For 9 films that contain aluminium, the mean nearest-neighbour distance, ionisation energy, band gap and surface energy were calculated with PBEsol using GPAW 26.7.0, and the results are given in the table.

| crystal | crystal structure | film | mean nearest-neighbour distance (Å) | ionisation energy (eV) | band gap (eV) | surface energy (J/m²) |
|---|---|---|---|---|---|---|
| Al2O3(100) | C2/m | 11.5 Å | 1.798 | 6.972 | 4.40 | 0.7 |
| AlInO3(11-20) | R3c | 5.2 Å | 1.916 | 6.467 | 1.65 | 1.3 |
| LiAlS2(11-20) | P3m1 | 7.5 Å | 2.233 | 6.181 | 2.68 | 0.3 |
| AlAs(110) | zinc blende | 18.2 Å | 2.450 | 5.350 | 0.85 | 0.8 |
| AlInAs2(11-20) | P3m1 | 8.3 Å | 2.487 | 5.308 | 1.42 | 0.6 |
| AlIn2As3(100) | Imm2 | 8.4 Å | 2.509 | 5.085 | 1.09 | 0.6 |
| AlBBiAs(11-20) | R3m | 3.9 Å | 2.181 | 5.003 | 1.06 | 0.6 |
| AlBP2(11-20) | R3m | 5.3 Å | 2.008 | 4.617 | 0.59 | 0.8 |
| Na3AlP2(001) | Ibam | 9.0 Å | 2.583 | 3.975 | 1.03 | 0.6 |

The highest ionisation energy in the table is found for Al2O3(100) (6.972 eV), and the lowest ionisation energy for Na3AlP2(001) (3.975 eV). Crystals with a larger band gap tend to have a higher ionisation energy as well. The tendency does not hold for AlIn2As3(100) and AlAs(110). With a band gap of 1.09 eV, AlIn2As3(100) exceeds AlAs(110) (0.85 eV), but its ionisation energy, 5.085 eV, is lower than that of AlAs(110), 5.350 eV.